The following table gives the mean nearest-neighbour distance, minimum direct gap and formation energy of 17 crystals of space group Pm. The values are results of rev-vdW-DF2 calculations carried out in VASP 6.6.1. Mean atomic masses were obtained from the formulae rather than computed.

```
crystal      mean nearest-neighbour distance (Å)  mean atomic mass (u)  minimum direct gap (eV)  formation energy (eV/atom)
AlB5As6                                   2.1081                 44.21                     0.66                       0.043
GeSb2Te3Se                                2.9257                111.13                     0.31                      −0.142
W2Mo2Te6SeS                               2.6072                119.68                     0.84                      −0.298
Ge2Sn2TeS3                                2.5850                 75.81                     0.50                      −0.356
Sn4TeSe3                                  2.8114                104.92                     0.69                      −0.416
SnPb3Te2Se2                               3.0454                144.18                     0.25                      −0.434
W3MoTe2Se6                                2.5755                114.71                     1.00                      −0.452
Mo4Te3Se5                                 2.5876                 96.79                     0.90                      −0.509
In2SeS                                    2.5792                 85.17                     0.46                      −0.537
Ga8Se7S                                   2.4505                 71.42                     0.74                      −0.584
Mg2ZnSn3O6                                2.0459                 47.18                     1.65                      −1.771
WSiAs2O8                                  1.7403                 40.81                     2.16                      −1.822
WSiP2O8                                   1.6610                 33.49                     1.29                      −1.896
Mg2CdSnO4                                 2.0996                 42.97                     1.00                      −1.941
WSiSb2O8                                  1.7739                 48.62                     2.19                      −1.962
CrMo3O12                                  1.7404                 33.24                     1.35                      −1.967
WSiBi2O8                                  1.8032                 63.16                     1.90                      −1.973
```

WSiSb2O8 shows the largest minimum direct gap in the table (2.19 eV), SnPb3Te2Se2 the smallest (0.25 eV). On the whole, the mean nearest-neighbour distance is smaller where the minimum direct gap is larger. An exception is Mo4Te3Se5: its minimum direct gap is larger than that of AlB5As6 (0.90 eV against 0.66 eV), yet its mean nearest-neighbour distance is larger (2.5876 Å against 2.1081 Å). The same holds for W2Mo2Te6SeS relative to In2SeS. Its minimum direct gap is larger (0.84 eV against 0.46 eV), while its mean nearest-neighbour distance is larger (2.6072 Å against 2.5792 Å). Averaged over the 4 crystals that contain silicon, the minimum direct gap is 1.89 eV, against 0.80 eV for the others. Moving down the group, the minimum direct gap rises at some steps and falls at others (WSiP2O8 1.29 eV, WSiAs2O8 2.16 eV, WSiSb2O8 2.19 eV, WSiBi2O8 1.90 eV).